### Calculated volume per atom and density of crystals that contain tin

The table lists the volume per atom and density of 6 crystals that contain tin, calculated with r2SCANh in VASP 6.6.1. The mean atomic mass needs no calculation of the crystal. The formula gives it.

```
crystal    structure  volume per atom (Å³)  density (g/cm³)  mean atomic mass (u)
Li2CdSnS4      I-42m                  22.6              3.4                  46.7
CeSnO4        P4/mmm                  12.1              7.4                  53.8
Cu2ZnSnS4        I-4                  19.8              4.6                  54.9
CdCu2SnS4      I-42m                  21.2              4.8                  60.8
CaSnSe2       P4/mmm                  26.8              4.9                  79.2
SnSe       rock salt                  27.1              6.1                  98.8
```

SnSe has the largest volume per atom in the table, 27.1 Å³. CeSnO4 has the smallest volume per atom, 12.1 Å³. As a tendency, the volume per atom is larger where the mean atomic mass is higher. Cu2ZnSnS4 breaks this tendency: its mean atomic mass is higher than that of Li2CdSnS4 (54.9 u against 46.7 u), yet its volume per atom is smaller (19.8 Å³ against 22.6 Å³).